### Calculated density and lattice parameter a for crystals of space group R3 that contain selenium

The table below lists the density and lattice parameter a of 6 crystals of space group R3 that contain selenium, calculated with WC in SIESTA.

| crystal | density (g/cm³) | a (Å) |
|---|---|---|
| ScAlGaInSe6 | 5.266 | 6.6742 |
| Al2GaInSe6 | 5.304 | 6.5976 |
| ScGa2InSe6 | 5.496 | 6.6843 |
| Y3Au3Se4S2 | 6.737 | 7.7306 |
| Al3GaSe6 | 4.968 | 6.4489 |
| ZnCd5Se6 | 5.555 | 7.3890 |

- In general, where the density is higher, the lattice parameter a is larger too, with some exceptions.
- Al2GaInSe6 and ScAlGaInSe6 go against this: Al2GaInSe6 has a density of 5.304 g/cm³ and ScAlGaInSe6 one of 5.266 g/cm³, but the lattice parameter a is 6.5976 Å for Al2GaInSe6 and 6.6742 Å for ScAlGaInSe6, so that of Al2GaInSe6 is smaller.
- Y3Au3Se4S2 has the largest lattice parameter a in the table, at 7.7306 Å, and Al3GaSe6 the smallest, at 6.4489 Å.